We calculated the work function and surface energy of 12 films that contain gold with PBEsol, using Quantum ESPRESSO 7.5. The results are given in the table.

```
crystal         crystal structure    film  work function (eV)  surface energy (J/m²)
In2AuSn2(010)                Fmm2   7.3 Å                4.25                    0.5
InAu2Sn(100)               Pmn2_1   8.1 Å                4.31                    0.6
InAg2Au(11-20)               P3m1   9.0 Å                4.34                    0.7
GaAu(100)                    Pnma   9.1 Å                4.37                    1.0
Mn3AuPd2(010)                Cmmm  12.0 Å                4.46                    1.8
Cu2AuSn(110)                 Cmcm  10.0 Å                4.49                    0.8
CuAu3Sn4(100)                C2/m   5.4 Å                4.57                    1.0
MnAu2(110)                 I4/mmm   4.7 Å                4.81                    1.2
AgAu3(010)                   C2/m   8.6 Å                4.89                    1.2
Ag3Au(0001)              P6_3/mmc   4.7 Å                4.94                    1.0
AuPt(11-20)               WC type   9.7 Å                5.27                    1.7
NiAu3(111)             Cu3Au type   4.6 Å                5.49                    1.2
```

- In general, a higher surface energy goes with a larger work function, with some exceptions.
- Mn3AuPd2(010) and Ag3Au(0001) go against this tendency. The surface energy of Mn3AuPd2(010) is higher (1.8 J/m² against 1.0 J/m²), yet its work function is smaller (4.46 eV against 4.94 eV).
- The mean surface energy is 0.6 J/m² over the 3 crystals that contain indium and 1.2 J/m² over the remaining ones.
- The highest surface energy in the table is that of Mn3AuPd2(010), 1.8 J/m². The lowest is that of In2AuSn2(010), 0.5 J/m².